The table below gives the effective electron mass and volume per atom of 12 crystals that contain aluminium, calculated with r2SCAN in VASP.

```
crystal    structure  electron mass (mₑ)  volume per atom (Å³)
YAl2In2N5      I-4m2               0.196                13.802
LaMgAlO4        Aem2               0.481                13.132
Y2Sc3AlN6         Cm               0.270                12.280
LaSc2AlO6     Pmn2_1               1.912                12.021
YScAlN3         C2/m               0.334                11.667
YSc2AlN4          Cm               0.307                11.625
ScAlIn2N4        R3m               0.431                11.266
YScAl2N4          Cm               0.399                10.992
AlBiO3        I4/mcm               0.239                10.701
LuAlGa2O6         R3               0.338                10.332
YScAl2O6        Imm2               1.437                 9.808
AlHO2         Pmn2_1               0.395                 7.013
```

At 13.802 Å³, the volume per atom of YAl2In2N5 is the largest in the table. The volume per atom of AlHO2, at 7.013 Å³, is the smallest. No clear pattern links the volume per atom to the effective electron mass in these data.